The following table collects calculated outward shift of the neighbours and maximum shift of a host atom for 12 point defects in crystals that contain cobalt. We obtain them with EAM in LAMMPS.

\begin{tabular}{lrrrr}
\hline
crystal & crystal structure & defect & mean outward shift of neighbours (Å) & max. shift of a host atom (Å) \\
\hline
CoNi3 & I4/mmm & Co-on-Ni antisite (site 1 of 2), cell of 32 atoms & 0.001 & 0.001 \\
Co & I4/mmm & Co vacancy, +2.4\% biaxial strain in the (001) plane, cell of 26 atoms & -0.016 & 0.024 \\
CoCu & R-3m & Co vacancy, cell of 31 atoms & -0.029 & 0.043 \\
CoNi9Pd2 & P4/mmm & Pd-on-Ni antisite (site 2 of 4), cell of 48 atoms & 0.040 & 0.044 \\
Co3Au & Cu3Au type & Au vacancy, cell of 31 atoms & -0.059 & 0.059 \\
CoMo15 & Pm-3m & Mo vacancy (site 2 of 4), cell of 31 atoms & -0.051 & 0.064 \\
Fe2Co3Cu3 & P4mm & Fe vacancy (next to 4 Co and 8 Cu), cell of 31 atoms & -0.029 & 0.067 \\
Fe6Co3Ni2Pd & Cmmm & Co vacancy (next to 8 Fe, 3 Ni and 1 Pd), cell of 23 atoms & -0.018 & 0.067 \\
Al2Co & CdI2 type & Co-on-Al antisite, cell of 27 atoms & 0.040 & 0.086 \\
Fe6CoPt & P4/mmm & Pt vacancy, cell of 31 atoms & -0.090 & 0.090 \\
Zr4CoAu & I422 & Zr-on-Co antisite, cell of 24 atoms & 0.113 & 0.123 \\
Al5Co & P2/m & Al vacancy (next to 8 Al and 4 Co), +2\% biaxial strain in the (001) plane, cell of 23 atoms & -0.060 & 0.154 \\
\hline
\end{tabular}

The maximum shift of a host atom ranges from 0.001 Å for the Co-on-Ni antisite in CoNi3 to 0.154 Å for the Al vacancy in Al5Co. Across the table, the outward shift of the neighbours and the maximum shift of a host atom vary without any evident connection. Splitting the table, we find a mean maximum shift of a host atom of 0.037 Å for the 3 crystals that contain nickel and of 0.079 Å for all others.